**Computed layer spacing and band gap of selected sheets that contain indium**

The table lists the layer spacing and band gap of 16 sheets that contain indium, calculated with PBE+D3(BJ) in VASP.

| crystal | form | layer spacing (Å) | band gap (eV) |
|---|---|---|---|
| InAgCl4 | 2 layers | 5.7966 | 1.9 |
| InS | turned 180°, S over In | 8.1083 | 1.4 |
| AlGaIn2Se6 | 2 layers | 6.0035 | 1.1 |
| AlInS3 | 3 layers | 8.9257 | 1.0 |
| In2Te5 | 2 layers | 6.6895 | 0.9 |
| GaIn5Te2Se4 | 2 layers | 8.3949 | 0.8 |
| InBi2SbTe3Se3 | 2 layers | 9.7863 | 0.4 |
| GaInTeSe | 4 layers | 8.1919 | 0.3 |
| In2SbI | 3 layers | 8.7956 | 0.2 |
| GaIn2Se4 | parallel, Se over Se | 14.0905 | 0.0 |
| InPN2 | 2 layers | 7.1967 | 0.0 |
| GaIn2Te4 | 2 layers | 14.3014 | 0.0 |
| In3Te4 | 2 layers | 13.3694 | 0.0 |
| ScInTe2S | parallel, S over Te | 10.2094 | 0.0 |
| ZnIn2S4 | parallel, S over a deeper S | 12.2406 | 0.0 |
| AlInTe3 | 2 layers | 10.0914 | 0.0 |

The layer spacing is largest for GaIn2Te4 (14.3014 Å) and smallest for InAgCl4 (5.7966 Å). Crystals with a larger layer spacing mostly have a smaller band gap. One exception is InBi2SbTe3Se3. Its layer spacing is larger than that of InPN2 (9.7863 Å against 7.1967 Å), but its band gap, 0.4 eV, is larger than that of InPN2, 0.0 eV. AlInS3 and GaInTeSe form another exception. Although AlInS3 has a larger layer spacing than GaInTeSe (8.9257 Å and 8.1919 Å), the band gap of AlInS3 (1.0 eV) is larger than that of GaInTeSe (0.3 eV). For InS and GaInTeSe, the layer spacing is nearly the same (8.1083 Å, 8.1919 Å), whereas the band gap is 1.4 eV for InS and 0.3 eV for GaInTeSe.